### Computed band gaps of selected crystals with the wurtzite structure

Calculations were carried out with the unnamed code at the HSE06 level for 9 crystals with the wurtzite structure. The band gaps obtained are listed below. The crystal structures had been relaxed beforehand with r2SCAN. The column for the mean atomic mass is given by the formula and does not depend on the calculations.

```
crystal  mean atomic mass (u)  band gap (eV)
ZnS                        49            3.4
InN                        64            0.7
ZnSe                       72            2.5
GaAs                       72            1.3
InAs                       95            0.4
GaSb                       96            0.7
ZnTe                       96            2.3
InSb                      118            0.3
InBi                      162            0.0
```

Crystals with a higher mean atomic mass tend to have a smaller band gap. A departure from this tendency is seen for ZnTe and InN. Although the mean atomic mass of ZnTe (96 u) is higher than that of InN (64 u), its band gap is larger, at 2.3 eV against 0.7 eV. For InAs and ZnTe, the mean atomic mass is nearly identical (95 u and 96 u), but the band gap differs markedly (0.4 eV and 2.3 eV). For the 3 entries that contain zinc, the band gap averages 2.7 eV. The remaining entries average 0.6 eV. The extremes of the band gap are given by ZnS with 3.4 eV at the upper end and by InBi with 0.0 eV at the lower end.